## Table of lattice parameter a and degree of spin polarisation near the Fermi level for crystals of space group Fm-3m that contain oxygen

The table below lists lattice parameter a and degree of spin polarisation near the Fermi level for 6 crystals of space group Fm-3m that contain oxygen, calculated with PBE in VASP.

| crystal | a (Å) | degree of spin polarisation (%) |
|---|---|---|
| Ba2InReO6 | 8.33 | 100.0 |
| NaNdZr2O6 | 8.28 | 88.7 |
| Sr2RuSnO6 | 8.09 | 92.7 |
| HfRuSn2O6 | 8.08 | 90.8 |
| Y2MnFeO6 | 7.62 | 84.2 |
| Sc2MnFeO6 | 7.43 | 40.4 |

Broadly, a larger lattice parameter a comes with a higher degree of spin polarisation near the Fermi level in this table, although the pattern is not strict. Compare NaNdZr2O6 and Sr2RuSnO6: lattice parameter an 8.28 Å and 8.09 Å, degree of spin polarisation near the Fermi level 88.7 % and 92.7 %. Here the crystal with the larger lattice parameter a has the lower degree of spin polarisation near the Fermi level, against the trend. Of all entries, Ba2InReO6 shows the largest lattice parameter a (8.33 Å) and Sc2MnFeO6 the smallest (7.43 Å).